All values below come from PET-OMAD-S calculations in UPET and give the heat capacity at 300 K, Young's modulus and Poisson's ratio of 10 crystals of three elements.

| crystal | structure | isobaric heat capacity at 300 K (J/(K·mol of atoms)) | Young's modulus (GPa) | Poisson's ratio |
|---|---|---|---|---|
| KSnAs | P6_3mc | 24.46 | 39 | 0.26 |
| In2CdS4 | I-4 | 23.01 | 42 | 0.26 |
| BaLiSb | P6_3/mmc | 24.06 | 56 | 0.20 |
| Ca2SeS | P4/mmm | 23.99 | 89 | 0.23 |
| CaCdF4 | P4/mmm | 23.00 | 91 | 0.34 |
| Sr2ZnN2 | I4/mmm | 22.07 | 95 | 0.28 |
| LuNi2Sn | Heusler | 25.14 | 117 | 0.35 |
| Sc2Al5Rh | I4/mmm | 23.00 | 171 | 0.22 |
| Ti3CdC | Pm-3m | 21.11 | 232 | 0.24 |
| RuOsSi2 | P4/mmm | 22.67 | 318 | 0.30 |

The Young's modulus and the Poisson's ratio show no clear relation here. The Poisson's ratio is highest for LuNi2Sn, at 0.35, and lowest for BaLiSb, at 0.20.